This table collects 9 crystals of space group R3m. Their formation energy, volume per atom and density of states near the Fermi level were calculated with CP2K at the rev-vdW-DF2 level. Mean atomic masses are taken from the formulas and are not part of the calculated output.

| crystal | mean atomic mass (u) | formation energy (eV/atom) | volume per atom (Å³) | DOS within 0.2 eV of the Fermi level (states/eV per atom) |
|---|---|---|---|---|
| GaInSbAs | 95.3 | -0.0920 | 30.2 | 0.14 |
| In2AuSn2Sb | 131.0 | -0.0105 | 29.1 | 0.46 |
| In2Te2S | 103.4 | -0.4229 | 28.5 | 0.33 |
| GaAsTeSe2 | 86.0 | -0.1665 | 24.8 | 0.17 |
| AlGaTeSe2 | 76.4 | -0.4996 | 23.9 | 0.27 |
| Ge2SnC | 69.0 | 0.5099 | 20.3 | 0.06 |
| SnGeSiC | 57.9 | 0.2134 | 18.2 | 0.38 |
| Si3GeC | 33.8 | 0.3645 | 17.0 | 0.07 |
| Li2Zn | 26.4 | -0.0462 | 17.0 | 0.40 |

Crystals with a higher mean atomic mass tend to have a larger volume per atom as well, though not in every case. One exception is In2AuSn2Sb. Its mean atomic mass is higher than that of GaInSbAs (131.0 u against 95.3 u), yet its volume per atom is smaller (29.1 Å³ against 30.2 Å³). Grouping the rows helps here: the crystals that contain indium, 3 in all, have a mean volume per atom of 29.3 Å³, and the others have a mean of 20.2 Å³.